### Density of states near the Fermi level, work function and mean nearest-neighbour distance of films with (010) faces that contain molybdenum

The table lists 10 films with (010) faces that contain molybdenum with their density of states near the Fermi level, work function and mean nearest-neighbour distance. We calculate all values with PBEsol in VASP.

| crystal | crystal structure | film | DOS within 0.2 eV of the Fermi level (states/eV per atom) | work function (eV) | mean nearest-neighbour distance (Å) |
|---|---|---|---|---|---|
| TiMo(010) | Cmmm | 4.6 Å | 1.229 | 4.691 | 2.617 |
| FeMo(010) | Cmme | 4.2 Å | 1.098 | 4.615 | 2.415 |
| W3Mo(010) | P2_1/m | 4.4 Å | 0.998 | 4.617 | 2.579 |
| WMo(010) | Imma | 8.9 Å | 0.815 | 4.777 | 2.663 |
| TaWMo(010) | Fmm2 | 9.1 Å | 0.800 | 4.757 | 2.709 |
| NbMo2(010) | Fmmm | 11.3 Å | 0.731 | 4.589 | 2.690 |
| ZrIr2MoSi2(010) | Pmc2_1 | 14.5 Å | 0.698 | 3.898 | 2.465 |
| ZrMo2N3(010) | Cmc2_1 | 7.5 Å | 0.578 | 4.139 | 2.120 |
| WMoO5(010) | Amm2 | 3.7 Å | 0.345 | 4.803 | 1.847 |
| MoP2(010) | Cmc2_1 | 22.3 Å | 0.218 | 4.841 | 2.265 |

Compare the density of states near the Fermi level with the work function. No clear trend links them in this set. The mean work function is 4.739 eV for the 4 crystals that contain tungsten and 4.462 eV for all others.